Calculated minimum direct gaps for 9 crystals of space group F-43m follow. Method: PBE, program: SIESTA. All structures were relaxed with r2SCAN before these calculations. The mass column is derived from the formula alone.

```
crystal,minimum direct gap (eV),mean atomic mass (u)
LaHfAlPbO6,3.3,65
LaAlSnPbO6,3.4,59
LaZrAlPbO6,3.3,56
LaTiAlPbO6,2.7,52
BaNaTiBiO6,0.7,51
SrCaZrHfO6,3.4,49
CaZrTiPbO6,2.5,48
SrCaZrSnO6,3.9,43
SrCaZrTiO6,2.4,36
```

Minimum direct gap ranges from 0.7 eV for BaNaTiBiO6 to 3.9 eV for SrCaZrSnO6. The table gives no clear connection between mean atomic mass and minimum direct gap. The mean atomic mass of LaTiAlPbO6 and BaNaTiBiO6 is almost equal, 52 u and 51 u. Their minimum direct gap differs clearly: 2.7 eV against 0.7 eV. Mean minimum direct gap: 2.1 eV for the 4 crystals that contain titanium, 3.5 eV for the rest.